The following table contains calculated values of the volume per atom and density for 10 elemental crystals. The calculations were performed in VASP 6.6.1 with LDA+SOC.

```
crystal,structure,volume per atom (Å³),density (g/cm³)
Ag,Pm-3m,18.55,9.66
Nd,bcc,31.46,7.61
Ba,Pm-3m,54.05,4.22
Sn,bcc,25.70,7.67
Pb,fcc,29.04,11.85
Sc,fcc,22.48,3.32
Au,fcc,16.52,19.80
Pb,diamond,40.07,8.59
Ir,hcp,14.06,22.70
Pd,fcc,14.16,12.48
```

At 54.05 Å³, the volume per atom of Ba is the largest in this set. That of Ir, at 14.06 Å³, is the smallest. As a rule, though not without exceptions, the crystals with the higher density are those with the smaller volume per atom.

This does not hold for Pb (diamond) and Sc. The density is 8.59 g/cm³ for Pb (diamond) and 3.32 g/cm³ for Sc, whereas the volume per atom is 40.07 Å³ for Pb (diamond) and 22.48 Å³ for Sc, so that the volume per atom of Pb (diamond) is larger. Although Pb (diamond) has the larger volume per atom, its density is higher than that of Sc. This follows from its heavier atoms: the mean atomic mass is 207.2 u for Pb (diamond) and 45.0 u for Sc.